### Table of volume per atom and formation energy for crystals of three elements

This entry collects the volume per atom and formation energy of 9 crystals of three elements. The values are results of MACE-MPA-0+D3(BJ) calculations performed with MACE.

```
crystal,volume per atom (Å³),formation energy (eV/atom)
Al5InSb6 (P31m),29.8,-0.0751
W2Se3S (Cm),19.8,-0.6746
AuAsO4 (C2/c),15.8,-0.8571
W2MoS6 (Cm),17.6,-0.9709
SI2O6 (C2/c),16.7,-1.0276
CdSn3O4 (P4mm),17.7,-1.3166
AlInO3 (R3),10.9,-2.3947
LiYO2 (I4_1/amd),12.4,-3.1243
LuTa3O9 (Pnma),11.5,-3.2296
```

A tendency is apparent: the volume per atom is mostly larger in those crystals where the formation energy is higher. Compare AuAsO4 and CdSn3O4: the formation energy is higher for AuAsO4 (-0.8571 eV/atom against -1.3166 eV/atom), whereas the volume per atom of AuAsO4 is smaller (15.8 Å³ against 17.7 Å³). This does not follow the tendency. The mean volume per atom is 14.2 Å³ for the 6 crystals that contain oxygen, as against 22.4 Å³ for the rest of the table. The volume per atom ranges from 10.9 Å³ for AlInO3 to 29.8 Å³ for Al5InSb6.